### Calculated volume per atom and density for crystals of three elements

Below you'll find 19 crystals of three elements with their volume per atom and density. These are calculated values. The method was LDA, run in SIESTA 5.4.2. The mean atomic mass was not calculated. It is read off from the formula of each crystal.

| crystal | structure | volume per atom (Å³) | density (g/cm³) | mean atomic mass (u) |
|---|---|---|---|---|
| LiHS | Pmc2_1 | 14.48 | 1.5 | 13 |
| MgZnSi | half-Heusler | 17.94 | 3.6 | 39 |
| LiSbO2 | P3m1 | 14.24 | 4.7 | 40 |
| Zn4SeS3 | Pm | 19.31 | 4.7 | 55 |
| Nb2PdS6 | C2/m | 18.06 | 5.0 | 54 |
| NaLi2Pb | Heusler | 19.93 | 5.1 | 61 |
| SiSnN2 | P-6m2 | 14.01 | 5.2 | 44 |
| Zr4Se5S3 | P3m1 | 22.23 | 5.3 | 71 |
| Cd3SeS2 | P3m1 | 24.70 | 5.4 | 80 |
| InAlN2 | Pna2_1 | 12.48 | 5.6 | 42 |
| TiAg4Se4 | I-42m | 23.10 | 6.4 | 88 |
| NbGe2Sb | R3m | 20.17 | 7.4 | 90 |
| Hg5Se2S3 | R3m | 26.21 | 8.0 | 126 |
| VMo2N3 | R32 | 9.32 | 8.5 | 47 |
| NiPd3Te4 | R3m | 21.12 | 8.7 | 111 |
| AlGaAu | half-Heusler | 17.97 | 9.0 | 98 |
| Co8SiGe3 | Imm2 | 10.72 | 9.3 | 60 |
| Ta3Al4Ni2 | C222 | 14.68 | 9.7 | 85 |
| W2Te3Se | Imm2 | 23.27 | 9.9 | 138 |

For volume per atom, Hg5Se2S3 is at the top with 26.21 Å³. VMo2N3 is at the bottom with 9.32 Å³. Crystals with a larger volume per atom mostly have a higher mean atomic mass as well. It is a tendency, not a strict rule.

Compare MgZnSi with Co8SiGe3. MgZnSi has the larger volume per atom of the two, 17.94 Å³ against 10.72 Å³. Its mean atomic mass is still lower, 39 u against 60 u. Split the table by whether the crystals contain selenium. The 6 that do average 23.14 Å³ in volume per atom, the others 15.78 Å³.